## Computed elastic constants C12 of crystals that contain sulfur

Calculations with PET-OMAD-S in UPET provided the elastic constants C12 of the 8 crystals that contain sulfur collected in the following table. The mean atomic mass requires no calculation of the crystal, since it is fixed by the chemical formula.

```
crystal     structure  C12 (GPa)  mean atomic mass (u)
CsInS2          I-42d      26.43                    78
Pb5Te4S        I4/mmm      48.88                   158
Na3SI           Pm-3m       6.68                    46
TaBiS2           R-3m      77.03                   114
RbInS2          I-42d      25.19                    66
MgCd3Te2S2       P3m1      39.70                    85
ZnHgS2            R3m      46.37                    83
SnPbTeS           R3m      26.85                   121
```

The highest elastic constant C12 in the table belongs to TaBiS2, with 77.03 GPa. The lowest elastic constant C12 is that of Na3SI, with 6.68 GPa. In general, the mean atomic mass tends to be higher where the elastic constant C12 is higher. A counterexample is provided by ZnHgS2 and SnPbTeS. With an elastic constant C12 of 46.37 GPa, ZnHgS2 exceeds the 26.85 GPa of SnPbTeS in this respect, yet its mean atomic mass is lower: 83 u, as opposed to 121 u for SnPbTeS.